### Calculation of volume per atom and density for crystals of space group P3m1

The table lists the volume per atom and density of 9 crystals of space group P3m1, as calculated with rVV10 in VASP. The values of mean atomic mass were obtained from the formula, not from the calculations.

| crystal | volume per atom (Å³) | density (g/cm³) | mean atomic mass (u) |
|---|---|---|---|
| WMo3Te4S4 | 22.32 | 6.88 | 93 |
| PtTeO | 17.44 | 10.75 | 113 |
| GeBi2Sb2Te7 | 34.14 | 6.60 | 136 |
| ReMo3Te4S4 | 22.04 | 6.99 | 93 |
| Re2TeS3 | 20.28 | 8.14 | 99 |
| MgGe2SnO5 | 14.99 | 4.53 | 41 |
| ScGaGe2Te5 | 29.63 | 5.59 | 100 |
| Zr2Te3Se | 30.49 | 5.85 | 107 |
| Pb2Te5SeC | 30.41 | 6.94 | 127 |

Crystals with a higher mean atomic mass tend to have a larger volume per atom as well. One exception is given by PtTeO, whose mean atomic mass (113 u) is higher than that of WMo3Te4S4 (93 u) while its volume per atom (17.44 Å³) is smaller than that of WMo3Te4S4 (22.32 Å³).